# Computed maximum shift of a host atom and density of states near the Fermi level for a set of nitrogen vacancies

I calculated the maximum shift of a host atom and density of states near the Fermi level of 15 nitrogen vacancies with PBEsol, using VASP, and the values are collected below.

| crystal | crystal structure | defect | max. shift of a host atom (Å) | DOS within 0.4 eV of the Fermi level (states/eV per atom) |
|---|---|---|---|---|
| ZrHfN2 | P4/mmm | N vacancy (next to 4 Hf and 2 Zr), −0.8% biaxial strain in the (001) plane, cell of 31 atoms | 0.04 | 0.33 |
| HfTiN2 | P2/m | N vacancy (site 2 of 4), cell of 23 atoms | 0.10 | 0.38 |
| MoN | P6_3mc | N vacancy (site 2 of 2), cell of 31 atoms | 0.10 | 0.42 |
| YSc2N3 | P-3m1 | N vacancy (next to 6 Sc), cell of 23 atoms | 0.07 | 0.18 |
| HfMoN2 | P-6m2 | N vacancy (next to 3 Hf and 3 Mo), cell of 31 atoms | 0.17 | 0.40 |
| TaNb3N4 | P-6m2 | N vacancy (next to 6 Nb), cell of 31 atoms | 0.03 | 0.34 |
| ZrHf4N5 | R-3m | N vacancy (site 2 of 3), cell of 39 atoms | 0.03 | 0.30 |
| ZrN | NiAs type | N vacancy, cell of 35 atoms | 0.08 | 0.29 |
| W2MoN3 | P-6m2 | N vacancy (next to 3 Mo and 3 W), cell of 23 atoms | 0.10 | 0.45 |
| ZrHfCN | R3m | N vacancy, cell of 27 atoms | 0.07 | 0.23 |
| Zr2AlN | P6_3/mmc | N vacancy, cell of 31 atoms | 0.06 | 0.50 |
| AlGa3PN3 | P3m1 | N vacancy (site 3 of 3), cell of 31 atoms | 0.50 | 0.12 |
| TiN | NiAs type | N vacancy, cell of 35 atoms | 0.12 | 0.38 |
| Fe3N | P6_322 | N vacancy, cell of 23 atoms | 0.05 | 0.96 |
| Ti3CN2 | I4/mmm | N vacancy, cell of 29 atoms | 0.11 | 0.33 |

Across these crystals, the maximum shift of a host atom shows no clear dependence on the density of states near the Fermi level.